# Films that contain nitrogen compared by density of states near the Fermi level and work function

For this comparison I took 13 films that contain nitrogen and calculated their density of states near the Fermi level and work function with PBEsol, using the unnamed code.

```json
[
  {"crystal": "InN(110)", "crystal structure": "rock salt", "film": "21.4 Å", "DOS within 0.2 eV of the Fermi level (states/eV per atom)": 0.1, "work function (eV)": 4.5},
  {"crystal": "TiTaCN(11-20)", "crystal structure": "R3m", "film": "9.2 Å", "DOS within 0.2 eV of the Fermi level (states/eV per atom)": 0.3, "work function (eV)": 3.7},
  {"crystal": "Hf4TiN5(110)", "crystal structure": "I4/mmm", "film": "8.9 Å", "DOS within 0.2 eV of the Fermi level (states/eV per atom)": 0.4, "work function (eV)": 2.2},
  {"crystal": "Hf3CN2(001)", "crystal structure": "Immm", "film": "4.8 Å", "DOS within 0.2 eV of the Fermi level (states/eV per atom)": 0.5, "work function (eV)": 3.0},
  {"crystal": "Hf2CrCN2(11-20)", "crystal structure": "P3m1", "film": "4.8 Å", "DOS within 0.2 eV of the Fermi level (states/eV per atom)": 0.5, "work function (eV)": 3.6},
  {"crystal": "Ti3NbCN3(11-20)", "crystal structure": "R3m", "film": "4.5 Å", "DOS within 0.2 eV of the Fermi level (states/eV per atom)": 0.5, "work function (eV)": 3.6},
  {"crystal": "ZrNbN2(11-20)", "crystal structure": "P-6m2", "film": "6.1 Å", "DOS within 0.2 eV of the Fermi level (states/eV per atom)": 0.5, "work function (eV)": 3.8},
  {"crystal": "VMoN2(10-10)", "crystal structure": "P-3m1", "film": "4.8 Å", "DOS within 0.2 eV of the Fermi level (states/eV per atom)": 0.5, "work function (eV)": 4.7},
  {"crystal": "Hf2Ti2NbN5(010)", "crystal structure": "Imm2", "film": "4.4 Å", "DOS within 0.2 eV of the Fermi level (states/eV per atom)": 0.5, "work function (eV)": 2.8},
  {"crystal": "Zr2HfN3(010)", "crystal structure": "C2/m", "film": "4.8 Å", "DOS within 0.2 eV of the Fermi level (states/eV per atom)": 0.6, "work function (eV)": 3.5},
  {"crystal": "Ti4MoN5(100)", "crystal structure": "C2/m", "film": "4.3 Å", "DOS within 0.2 eV of the Fermi level (states/eV per atom)": 0.7, "work function (eV)": 4.0},
  {"crystal": "SrCu2N2(110)", "crystal structure": "P2/m", "film": "10.0 Å", "DOS within 0.2 eV of the Fermi level (states/eV per atom)": 0.7, "work function (eV)": 3.6},
  {"crystal": "V8N(100)", "crystal structure": "P4_2/mnm", "film": "17.2 Å", "DOS within 0.2 eV of the Fermi level (states/eV per atom)": 1.1, "work function (eV)": 4.8}
]
```

- If I sort the table by work function, V8N(100) comes out on top at 4.8 eV and Hf4TiN5(110) at the bottom at 2.2 eV.
- There is no obvious pattern connecting the work function with the density of states near the Fermi level in this set.
- If I separate the 5 crystals that contain hafnium from the others, their mean work function comes to 3.0 eV, compared with 4.1 eV.